Collected here are the minimum direct gap, ionisation energy and electron affinity of 10 films with (11-20) faces, as obtained from HSE06@PBE calculations in GPAW. Relaxed structures were taken from a prior step with PBEsol.

| crystal | crystal structure | film | minimum direct gap (eV) | ionisation energy (eV) | electron affinity (eV) |
|---|---|---|---|---|---|
| AlIn2Sb3(11-20) | P3m1 | 9.1 Å | 1.58 | 5.0 | 3.70 |
| AlIn3P4(11-20) | P3m1 | 10.2 Å | 2.25 | 5.8 | 3.61 |
| Al2SbP(11-20) | P3m1 | 8.2 Å | 1.83 | 5.4 | 3.59 |
| MgCdSe2(11-20) | P3m1 | 6.4 Å | 3.03 | 6.5 | 3.48 |
| MgZnO2(11-20) | P3m1 | 4.9 Å | 3.98 | 7.1 | 3.17 |
| Ca2BrN(11-20) | R-3m | 3.7 Å | 1.96 | 3.6 | 1.67 |
| SiC(11-20) | wurtzite | 6.2 Å, H-capped | 4.42 | 5.9 | 1.51 |
| Y2O3(11-20) | P-3m1 | 3.6 Å | 4.56 | 5.8 | 1.51 |
| Ca2NCl(11-20) | R-3m | 7.2 Å | 2.11 | 3.5 | 1.46 |
| YAlO3(11-20) | P3m1 | 6.6 Å | 5.17 | 6.5 | 1.30 |

In most cases, a crystal with a larger electron affinity has a smaller minimum direct gap. MgZnO2(11-20) and Ca2NCl(11-20) run against this tendency: the electron affinity of MgZnO2(11-20) is larger (3.17 eV against 1.46 eV), yet its minimum direct gap is larger (3.98 eV against 2.11 eV).